### Lattice parameter b and lattice parameter a across crystals of space group P2_1 that contain arsenic

The table lists the lattice parameter b and lattice parameter a of 8 crystals of space group P2_1 that contain arsenic, calculated with PBE in VASP. Unlike the other columns, the mean atomic mass follows directly from the formula.

| crystal | b (Å) | mean atomic mass (u) | a (Å) |
|---|---|---|---|
| GaCo2As | 4.623 | 65.6 | 4.638 |
| CoGe3As3 | 6.114 | 71.7 | 6.361 |
| CoNiGe6As6 | 6.163 | 71.6 | 6.412 |
| Co2SbAsS2 | 5.720 | 63.1 | 5.716 |
| Pd2BiAsBr2 | 6.930 | 109.4 | 6.206 |
| Pd2AsPBr2 | 6.871 | 79.8 | 5.864 |
| CoAuAs2S2 | 5.914 | 78.3 | 5.877 |
| Ni2AsPS2 | 5.632 | 47.9 | 5.629 |

Pd2BiAsBr2 has the largest lattice parameter b in the table, 6.930 Å, and GaCo2As the smallest, 4.623 Å. In most pairs of crystals, the one with the higher mean atomic mass also has the larger lattice parameter b.

CoAuAs2S2 breaks the pattern relative to CoNiGe6As6. Its mean atomic mass is higher (78.3 u against 71.6 u), and still its lattice parameter b is smaller (5.914 Å against 6.163 Å). Of the crystals, 5 contain cobalt. Their mean lattice parameter b is 5.707 Å, compared with 6.478 Å for the rest.